**Computed mean nearest-neighbour distance and surface energy of films that contain gallium**

What you see in the table are the mean nearest-neighbour distance and surface energy of 9 films that contain gallium, calculated with PET-MAD-S 1.6 using UPET.

| crystal | crystal structure | film | mean nearest-neighbour distance (Å) | surface energy (J/m²) |
|---|---|---|---|---|
| Al2GaInSb4(11-20) | R3m | 11.0 Å | 2.6734 | 0.6 |
| Al3Ga2As4P(100) | I-4m2 | 4.0 Å | 2.3711 | 0.7 |
| Ga3AlAs4(010) | Cm | 7.9 Å | 2.4244 | 0.6 |
| V2Ga5(100) | P4/mbm | 4.4 Å | 2.5175 | 1.8 |
| Al2GaSb2As(010) | Imm2 | 12.7 Å | 2.5307 | 0.7 |
| GaAlSb2(010) | Cm | 11.0 Å | 2.6483 | 0.6 |
| GaAlAs2(110) | Pmn2_1 | 7.2 Å | 2.4946 | 1.3 |
| GaInSb2(11-20) | R3m | 4.4 Å | 2.6632 | 0.4 |
| AlGa4N5(100) | I-4 | 10.6 Å | 1.8674 | 3.7 |

The surface energy spans from 0.4 J/m² for GaInSb2(11-20) up to 3.7 J/m² for AlGa4N5(100). Roughly speaking, the crystals with the larger mean nearest-neighbour distance are the ones with the lower surface energy, though there are exceptions. V2Ga5(100) and Al3Ga2As4P(100) go against the trend. V2Ga5(100) has the larger mean nearest-neighbour distance of the two (2.5175 Å versus 2.3711 Å), but its surface energy of 1.8 J/m² is higher than the 0.7 J/m² we get for Al3Ga2As4P(100). Al2GaSb2As(010) and Ga3AlAs4(010) break the pattern too. Al2GaSb2As(010) has the larger mean nearest-neighbour distance of the two (2.5307 Å against 2.4244 Å), but its surface energy of 0.7 J/m² is higher than the 0.6 J/m² of Ga3AlAs4(010). For the 4 crystals that contain antimony, the surface energy averages 0.6 J/m², compared with 1.6 J/m² for the remaining ones.